**Substitution energy and change in volume per atom calculated for point defects in crystals that contain thallium**

The following table contains substitution energy and change in volume per atom for 13 point defects in crystals that contain thallium. The values were calculated with UPET at the PET-OMat-S level.

```
crystal      crystal structure                                                              defect  substitution energy (eV)  change in volume (%)
La3Ga2In3Tl                 P3                                          Ge-doped, cell of 27 atoms                      -0.3                 -0.10
NbTl3Se4                 I-43m                                          Mo-doped, cell of 32 atoms                       1.4                  0.08
TlCl                 rock salt                                          Mg-doped, cell of 32 atoms                      -0.8                 -2.78
AlTlS2                P6_3/mmc                                          In-doped, cell of 32 atoms                       1.4                  2.20
InTlP2S7                    C2                                          Ge-doped, cell of 33 atoms                       0.6                  2.01
NaIn2TlC2                P-6m2                                          Zn-doped, cell of 24 atoms                       0.8                 -0.58
TlS                     I4/mcm                                          Cd-doped, cell of 32 atoms                      -0.3                 -0.90
VTl3Se4                  I-43m                                          Cl-doped, cell of 32 atoms                      -1.0                  1.23
In3TlN4                   P3m1                                          Cd-doped, cell of 32 atoms                       1.8                  0.27
InTlCu2Se4                 I-4                                          Pt-doped, cell of 32 atoms                       1.0                  1.21
CsTlBrCl                  P4mm                                          Pb-doped, cell of 32 atoms                       1.0                 -1.58
InTl                      R-3m                                          Cd-doped, cell of 32 atoms                       0.0                 -0.44
TlPF6                     R-3m  Cd-doped, −1% biaxial strain in the (0001) plane, cell of 32 atoms                       2.1                 -1.88
```

The substitution energy and the change in volume per atom do not appear to be related in any clear way here. The change in volume per atom ranges from -2.78 % for Mg-doped TlCl to 2.20 % for In-doped AlTlS2. Only neutral defects are considered, and the energies are stated for exchange of atoms with the pure elements.